### Table of band gap, surface energy, work function and mean nearest-neighbour distance for films that contain sodium

For 18 films that contain sodium, the table shows the band gap, surface energy, work function and mean nearest-neighbour distance. These were obtained from PBE calculations in the unnamed plane-wave code.

| crystal | crystal structure | film | band gap (eV) | surface energy (J/m²) | work function (eV) | mean nearest-neighbour distance (Å) |
|---|---|---|---|---|---|---|
| NaBi(101) | P4/mmm | 8.5 Å | 0.00 | 0.280 | 3.569 | 3.36 |
| NaTl(001) | Fd-3m | 13.4 Å | 0.00 | 0.343 | 3.001 | 3.34 |
| Na2CdPb(110) | F-43m | 5.3 Å | 0.00 | 0.278 | 2.802 | 3.11 |
| Na6BiSb(11-20) | P-6m2 | 8.1 Å | 0.00 | 0.369 | 3.535 | 3.10 |
| NaHg2(10-11) | P6/mmm | 10.7 Å | 0.00 | 0.241 | 3.328 | 3.09 |
| Na2Au(100) | I4/mcm | 7.4 Å | 0.00 | 0.371 | 2.530 | 2.94 |
| Na2Zn(101) | I4/mcm | 11.2 Å | 0.00 | 0.275 | 2.731 | 2.93 |
| Na2CdSi(110) | F-43m | 9.9 Å | 0.00 | 0.336 | 2.697 | 2.85 |
| Na2Au2GePb(010) | Cm | 4.6 Å | 0.00 | 0.373 | 3.416 | 2.72 |
| NaCu4Sb2(11-20) | R-3m | 8.6 Å | 0.00 | 0.610 | 4.150 | 2.63 |
| NaY2ScS4(010) | C2/m | 9.7 Å | 0.00 | 0.927 | 2.591 | 2.63 |
| NaCr2S4(110) | P2/m | 6.0 Å | 0.00 | 0.401 | 4.818 | 2.34 |
| Na3WMo2O6(100) | C2/m | 15.2 Å | 0.00 | 1.218 | 3.111 | 2.11 |
| Na2LiRh3O6(010) | C2/m | 14.1 Å | 0.00 | 1.583 | 3.570 | 2.10 |
| Na2CoSnO4(010) | C2/m | 7.9 Å | 0.00 | 0.821 | 3.934 | 2.07 |
| Na2CoRuO4(010) | C2/m | 4.5 Å | 0.00 | 0.989 | 3.288 | 2.03 |
| NaFeO2(11-20) | R-3m | 4.6 Å | 0.00 | 0.656 | 3.305 | 1.99 |
| NaLaNi2O4(010) | Amm2 | 7.3 Å | 0.00 | 0.690 | 2.940 | 1.97 |

The mean nearest-neighbour distance ranges from 1.97 Å for NaLaNi2O4(010) to 3.36 Å for NaBi(101). The surface energy and the mean nearest-neighbour distance tend to move in opposite directions. Where the surface energy is higher, the mean nearest-neighbour distance is mostly smaller. NaTl(001) does not fit the pattern when set beside Na2Zn(101). Its surface energy is higher (0.343 J/m² against 0.275 J/m²). Its mean nearest-neighbour distance is larger (3.34 Å against 2.93 Å). The tendency also fails for Na3WMo2O6(100) and NaFeO2(11-20). Of the two, Na3WMo2O6(100) has the higher surface energy, 1.218 J/m² against 0.656 J/m². Even so, its mean nearest-neighbour distance of 2.11 Å is larger than the value of 1.99 Å for NaFeO2(11-20).